### Calculated band gap, work function and mean nearest-neighbour distance for films that contain zinc

This table records the band gap, work function and mean nearest-neighbour distance obtained for 10 films that contain zinc. All values were calculated with WC in SIESTA.

```
crystal,crystal structure,film,band gap (eV),work function (eV),mean nearest-neighbour distance (Å)
Zn3Hg3Br2F10(100),–,"10 Å, Br at the surface",0.00,5.46,2.117
ZnSnTeC(11-20),R3m,5.7 Å,0.00,4.47,2.112
MgZn2N2(11-20),P-3m1,5.0 Å,0.00,4.51,2.055
ZnNi(110),P4/mmm,11.5 Å,0.00,4.45,2.448
BaZn2Sn2(100),–,"7 Å, Ba at the surface",0.00,3.63,2.885
Rb2BaZn6Sn6(100),–,"7 Å, Rb at the surface",0.00,3.61,2.887
BaNa2Zn6Sn6(100),–,"7 Å, Na at the surface",0.00,4.10,2.853
Cs2BaZn6Sn6(100),–,"7 Å, Cs at the surface",0.00,3.43,2.885
Mg3ZnCu2O6(100),–,"13 Å, Cu at the surface",0.00,5.44,2.109
MgZnPb2(100),–,"11 Å, Zn at the surface",0.00,3.78,3.059
```

A larger work function generally went together with a smaller mean nearest-neighbour distance. MgZnPb2(100) was an exception when compared with Cs2BaZn6Sn6(100). Its work function was larger, 3.78 eV against 3.43 eV, and yet its mean nearest-neighbour distance was larger, 3.059 Å against 2.885 Å. MgZnPb2(100) had the largest mean nearest-neighbour distance in the table (3.059 Å), and MgZn2N2(11-20) had the smallest mean nearest-neighbour distance (2.055 Å).